# The distance to the site's neighbours, maximum atomic spin moment, maximum gap near the Fermi level and change in volume per atom of nitrogen-doped crystals

We calculated the distance to the site's neighbours, maximum atomic spin moment, maximum gap near the Fermi level and change in volume per atom of 8 nitrogen-doped crystals with r2SCAN in the unnamed plane-wave code. The table reports the results.

| crystal | crystal structure | defect | mean distance to neighbours (Å) | max. spin moment of an atom (μB) | max. gap near the Fermi level (eV) | change in volume (%) |
|---|---|---|---|---|---|---|
| Na2SO4 | Fddd | N-doped, cell of 28 atoms | 1.5585 | 0.459 | 3.52 | 1.19 |
| LuScSi2O7 | C2 | N-doped, cell of 33 atoms | 1.7041 | 0.534 | 2.55 | 0.89 |
| ZrHf3O8 | P2/m | N-doped, cell of 24 atoms | 2.1616 | 0.659 | 2.19 | 0.89 |
| Mg2ZnO3 | P-3m1 | N-doped, cell of 24 atoms | 2.1167 | 0.488 | 2.97 | 0.66 |
| Ba2ZrTiO6 | Fm-3m | N-doped, cell of 40 atoms | 2.0793 | 0.582 | 1.78 | 0.56 |
| CrIn2TeO8 | Cmmm | N-doped, cell of 24 atoms | 1.6240 | 1.834 | 0.57 | 0.44 |
| Ba3SrTa2O9 | P6_3/m | N-doped, cell of 30 atoms | 2.1820 | 0.712 | 2.16 | 0.43 |
| SnP2O7 | P-1 | N-doped, cell of 40 atoms | 1.6109 | 0.522 | 2.27 | 0.27 |

Of all crystals in the table, N-doped CrIn2TeO8 has the largest maximum atomic spin moment, at 1.834 μB. The smallest maximum atomic spin moment belongs to N-doped Na2SO4, at 0.459 μB. Where the maximum atomic spin moment is larger, the maximum gap near the Fermi level is usually smaller. The tendency does not hold for N-doped LuScSi2O7 and N-doped SnP2O7. Although the maximum atomic spin moment is larger for N-doped LuScSi2O7, at 0.534 μB compared with 0.522 μB, its maximum gap near the Fermi level of 2.55 eV is larger than the 2.27 eV of N-doped SnP2O7.